Each of the 15 crystals that contain platinum below appears with its shear modulus and elastic constant C44, computed with PBE in VASP.

| crystal | structure | shear modulus (GPa) | C44 (GPa) |
|---|---|---|---|
| Rb2PtBr3Cl3 | R3m | 5.4 | 5 |
| Na2PtC2 | P-3m1 | 23.8 | 8 |
| Ti3PtS8 | R-3m | 25.5 | 18 |
| PtPb | NiAs type | 29.2 | 31 |
| Fe3Pt | Cu3Au type | 29.4 | 63 |
| Li2PtC2 | P-3m1 | 30.2 | 11 |
| Li2GaPt | F-43m | 32.7 | 61 |
| LiMg2Pt | Heusler | 34.7 | 55 |
| Ni2PtTeO6 | R3 | 46.9 | 61 |
| AlAgPtIr | P4mm | 54.7 | 65 |
| ZrNiPtSi2 | I-4m2 | 63.5 | 75 |
| CoPtSi | half-Heusler | 73.0 | 56 |
| Fe3Co2Pt | P4/mmm | 82.7 | 114 |
| HfPtRuSi2 | I-4m2 | 86.5 | 67 |
| Be5Pt | F-43m | 159.4 | 153 |

Crystals with a higher elastic constant C44 mostly have a higher shear modulus as well. One case against the tendency: Fe3Pt, with a higher elastic constant C44 than LiMg2Pt (63 GPa against 55 GPa), has a shear modulus of 29.4 GPa, which is lower than the 34.7 GPa of LiMg2Pt. A calculated result does not mean that a crystal can be made. Some entries here exist only on paper.